Estimated Vickers hardness, Poisson's ratio, longitudinal speed of sound and volume per atom across crystals of space group Cm that contain nitrogen

Calculations with PET-OMat-S, run in UPET 0.3.1, supply the estimated Vickers hardness, Poisson's ratio, longitudinal speed of sound and volume per atom of the 13 crystals of space group Cm that contain nitrogen in the table.

```json
[
  {"crystal": "B5P4N", "estimated Vickers hardness (GPa)": 20.49, "Poisson's ratio": 0.1884, "longitudinal speed of sound (km/s)": 10.8, "volume per atom (Å³)": 10.498},
  {"crystal": "AlGa5N6", "estimated Vickers hardness (GPa)": 17.34, "Poisson's ratio": 0.2265, "longitudinal speed of sound (km/s)": 7.7, "volume per atom (Å³)": 11.563},
  {"crystal": "Al3Ga3AsN5", "estimated Vickers hardness (GPa)": 12.82, "Poisson's ratio": 0.2512, "longitudinal speed of sound (km/s)": 7.4, "volume per atom (Å³)": 12.762},
  {"crystal": "AlGa3In2N6", "estimated Vickers hardness (GPa)": 13.14, "Poisson's ratio": 0.2559, "longitudinal speed of sound (km/s)": 6.7, "volume per atom (Å³)": 12.854},
  {"crystal": "Al2GaB3N6", "estimated Vickers hardness (GPa)": 20.64, "Poisson's ratio": 0.2580, "longitudinal speed of sound (km/s)": 10.3, "volume per atom (Å³)": 8.485},
  {"crystal": "Al6PN5", "estimated Vickers hardness (GPa)": 13.60, "Poisson's ratio": 0.2580, "longitudinal speed of sound (km/s)": 9.5, "volume per atom (Å³)": 12.013},
  {"crystal": "Al4As2PN", "estimated Vickers hardness (GPa)": 7.41, "Poisson's ratio": 0.2585, "longitudinal speed of sound (km/s)": 6.7, "volume per atom (Å³)": 18.912},
  {"crystal": "Al2GaIn3N6", "estimated Vickers hardness (GPa)": 11.94, "Poisson's ratio": 0.2711, "longitudinal speed of sound (km/s)": 6.6, "volume per atom (Å³)": 13.465},
  {"crystal": "Al3Ga2In3P3N5", "estimated Vickers hardness (GPa)": 8.17, "Poisson's ratio": 0.2817, "longitudinal speed of sound (km/s)": 6.2, "volume per atom (Å³)": 16.147},
  {"crystal": "Al3Ga2In3PN7", "estimated Vickers hardness (GPa)": 9.76, "Poisson's ratio": 0.2875, "longitudinal speed of sound (km/s)": 6.5, "volume per atom (Å³)": 13.858},
  {"crystal": "Ga3InAsN3", "estimated Vickers hardness (GPa)": 7.63, "Poisson's ratio": 0.2949, "longitudinal speed of sound (km/s)": 5.4, "volume per atom (Å³)": 15.469},
  {"crystal": "Al5InAs2N4", "estimated Vickers hardness (GPa)": 6.69, "Poisson's ratio": 0.3257, "longitudinal speed of sound (km/s)": 6.4, "volume per atom (Å³)": 14.971},
  {"crystal": "Al3In3P2N4", "estimated Vickers hardness (GPa)": 6.29, "Poisson's ratio": 0.3288, "longitudinal speed of sound (km/s)": 5.9, "volume per atom (Å³)": 15.936}
]
```

A higher longitudinal speed of sound usually goes with a lower Poisson's ratio, although the trend is not strict. Al2GaB3N6 and Al3Ga3AsN5 run against this trend: Al2GaB3N6 has the higher longitudinal speed of sound (10.3 km/s against 7.4 km/s), yet its Poisson's ratio is higher, 0.2580 against 0.2512.